Films with (100) faces: mean nearest-neighbour distance, surface energy and density of states near the Fermi level

In this experiment 6 films with (100) faces were calculated with optB88-vdW in CP2K, and their mean nearest-neighbour distance, surface energy and density of states near the Fermi level are set out below.

```
crystal        crystal structure    film  mean nearest-neighbour distance (Å)  surface energy (J/m²)  DOS within 0.2 eV of the Fermi level (states/eV per atom)
HfSi(100)                   Pnma  10.4 Å                                2.570                   2.63                                                      0.533
ZrSi(100)                   Pnma   3.5 Å                                2.578                   2.38                                                      0.922
PdSi(100)                   Pnma  11.1 Å                                2.441                   1.72                                                      0.425
NiCu5(100)                  C2/m   6.1 Å                                2.517                   1.58                                                      0.448
SrPd2As2(100)             I4/mmm   6.5 Å                                2.662                   0.93                                                      0.509
Sr2Pb3(100)               P4/mbm  12.6 Å                                3.293                   0.57                                                      0.569
```

Of the crystals in the table, ZrSi(100) has the highest density of states near the Fermi level, at 0.922 states/eV per atom, and PdSi(100) the lowest, at 0.425 states/eV per atom. On the whole, the mean nearest-neighbour distance is larger where the density of states near the Fermi level is higher. HfSi(100) and SrPd2As2(100) do not fit the pattern. With 0.533 states/eV per atom, HfSi(100) has a higher density of states near the Fermi level than SrPd2As2(100) with 0.509 states/eV per atom, yet the mean nearest-neighbour distance of HfSi(100) (2.570 Å) is smaller than that of SrPd2As2(100) (2.662 Å).